For 19 germanium vacancies, the defect formation energy and density of states near the Fermi level were computed with r2SCAN, using VASP 6.6.1. The results are given in the table.

| crystal | crystal structure | defect | defect formation energy (eV) | DOS within 0.4 eV of the Fermi level (states/eV per atom) |
|---|---|---|---|---|
| Si2GeC | P3m1 | Ge vacancy, cell of 35 atoms | -0.8 | 0.1 |
| Si4Ge5Sn | R3m | Ge vacancy (site 2 of 5), cell of 29 atoms | 3.0 | 0.2 |
| Ge9Sn | R3m | Ge vacancy (site 8 of 9), cell of 29 atoms | 2.8 | 0.2 |
| WMoSi2Ge2 | Cmmm | Ge vacancy, cell of 35 atoms | 1.6 | 0.3 |
| Si3Ge6Sn | R3m | Ge vacancy (site 4 of 6), cell of 29 atoms | 3.1 | 0.2 |
| SiGeSn | P3m1 | Ge vacancy (next to 4 Si), cell of 23 atoms | 2.1 | 0.2 |
| Ta4GeC3 | P-43m | Ge vacancy, cell of 63 atoms | 1.9 | 0.4 |
| Ge7C | P-43m | Ge vacancy (next to 1 C), cell of 31 atoms | 2.2 | 0.2 |
| Ge5Sn | P3m1 | Ge vacancy (site 5 of 5), cell of 23 atoms | 1.6 | 0.2 |
| GeC | Imm2 | Ge vacancy (site 2 of 3), cell of 29 atoms | 0.7 | 0.3 |
| W2MoSi4Ge2 | Fmm2 | Ge vacancy, cell of 26 atoms | 1.6 | 0.4 |
| In2GeTe4 | – | Ge vacancy, sheet, cell of 27 atoms | 0.7 | 0.5 |
| Si2GeSnC2 | I-4m2 | Ge vacancy, cell of 29 atoms | -0.6 | 0.0 |
| LaCu2Ge2 | I4/mmm | Ge vacancy, cell of 24 atoms | 2.3 | 0.3 |
| TiNbGe4 | F222 | Ge vacancy (14-fold site), cell of 35 atoms | 1.1 | 0.3 |
| Ta2SiGe | Pmm2 | Ge vacancy, cell of 31 atoms | 2.1 | 0.4 |
| Si3GeC2 | Cmc2_1 | Ge vacancy, cell of 23 atoms | 1.6 | 0.1 |
| GeSn | Pmma | Ge vacancy, cell of 31 atoms | 1.9 | 0.3 |
| Si3Ge4C | R3m | Ge vacancy (site 4 of 4), cell of 31 atoms | 2.1 | 0.2 |

For this set of crystals, the defect formation energy does not follow the density of states near the Fermi level in any obvious way. The defect formation energy ranges from -0.8 eV for the Ge vacancy in Si2GeC to 3.1 eV for the Ge vacancy in Si3Ge6Sn. If we separate out the 7 crystals that contain carbon, their mean defect formation energy comes to 1.0 eV, against 2.0 eV for the rest.